We computed the effective electron mass and formation energy of 12 crystals that contain hafnium at the PBE level in SIESTA, and the table gathers the values.

| crystal | structure | electron mass (mₑ) | formation energy (eV/atom) |
|---|---|---|---|
| ZrHf3O8 | P-4m2 | 1.07 | -3.507 |
| ZrHf2TiO8 | P2 | 0.92 | -3.476 |
| Ba3Zr2HfO9 | P4/mmm | 0.50 | -3.415 |
| Sr2HfTiO6 | P4/mcc | 0.83 | -3.337 |
| Ba2HfTiO6 | P4/mmm | 0.66 | -3.352 |
| Mg2HfSnO6 | I4/m | 0.29 | -2.305 |
| MgHfO3 | R32 | 0.65 | -3.260 |
| Ba2SrHf3O9 | P4/mmm | 0.47 | -3.470 |
| HfCdO3 | R32 | 0.33 | -2.528 |
| BaSrHf2O6 | Imm2 | 0.59 | -3.442 |
| HfCd2SiN4 | Pc | 0.37 | -0.776 |
| HfZnSi2O7 | C2 | 0.48 | -2.679 |

Crystals with a higher formation energy tend to have a smaller effective electron mass, though not necessarily without exceptions. One departure concerns Sr2HfTiO6 and Ba2SrHf3O9. With -3.337 eV/atom, Sr2HfTiO6 has a higher formation energy than Ba2SrHf3O9 with -3.470 eV/atom, but its effective electron mass is larger: 0.83 mₑ compared with 0.47 mₑ. HfCd2SiN4 has the highest formation energy in the table, at -0.776 eV/atom, and ZrHf3O8 has the lowest formation energy, at -3.507 eV/atom.